Computed values of surface energy and mean nearest-neighbour distance for films with (001) faces

Values of surface energy and mean nearest-neighbour distance are given for 11 films with (001) faces. All were obtained from PET-OMat-S calculations performed with UPET.

```
crystal       crystal structure    film  surface energy (J/m²)  mean nearest-neighbour distance (Å)
Cs2Mo(001)                 Pnma  18.9 Å                   0.11                                4.086
Al2Ga(001)               I4/mmm  17.6 Å                   0.84                                2.869
Au2Pd(001)                 Cmcm   8.2 Å                   1.12                                2.840
Ti(001)                     fcc  12.3 Å                   1.39                                2.803
Al12W(001)                 Im-3  11.3 Å                   1.19                                2.709
FeMo2(001)                 Fmmm  12.9 Å                   2.88                                2.577
ZrHfSi2(001)             P2_1/c  12.2 Å                   2.00                                2.573
Co2Pd(001)                 Immm  15.8 Å                   2.51                                2.497
Fe2Co(001)                 Fmmm   6.0 Å                   2.54                                2.428
TiVSi4(001)                P2/c   4.1 Å                   2.17                                2.413
Si2SnO6(001)               C2/c   7.7 Å                   1.70                                1.680
```

- Cs2Mo(001) has the largest mean nearest-neighbour distance in the table, 4.086 Å. The smallest value, 1.680 Å, belongs to Si2SnO6(001).
- Where the surface energy is higher, the mean nearest-neighbour distance is mostly smaller.
- FeMo2(001) departs from this tendency: its surface energy is higher than that of Si2SnO6(001) (2.88 J/m² against 1.70 J/m²), yet its mean nearest-neighbour distance is larger (2.577 Å against 1.680 Å).